## Band gap and lattice parameter a of crystals of space group P4mm

For 11 crystals of space group P4mm, the table gives band gap and lattice parameter a as calculated with PBE+U in SIESTA.

| crystal | band gap (eV) | a (Å) |
|---|---|---|
| WTeO6 | 0.00 | 5.4628 |
| CrWO6 | 0.00 | 5.1309 |
| Ba2TiPbO6 | 0.53 | 5.9051 |
| WSO6 | 1.00 | 4.8978 |
| CuPb2H4BrClO4 | 1.41 | 5.9946 |
| CuPb2H4Br2O4 | 1.46 | 6.0357 |
| CuPb2H4Cl2O4 | 1.64 | 5.9647 |
| TiSnPb2O6 | 1.92 | 5.7060 |
| SrTi2SnO6 | 1.94 | 3.9672 |
| ZrTiPb2O6 | 2.50 | 5.7288 |
| HfTiPb2O6 | 2.53 | 5.7444 |

The lattice parameter a ranges from 3.9672 Å for SrTi2SnO6 to 6.0357 Å for CuPb2H4Br2O4. Across this table, band gap and lattice parameter a are not clearly related. The mean lattice parameter a is 5.8685 Å among the 7 crystals that contain lead and 4.8647 Å among the rest. The lattice parameter a hardly differs between Ba2TiPbO6 (5.9051 Å) and CuPb2H4Cl2O4 (5.9647 Å), while the band gap does (0.53 eV against 1.64 eV).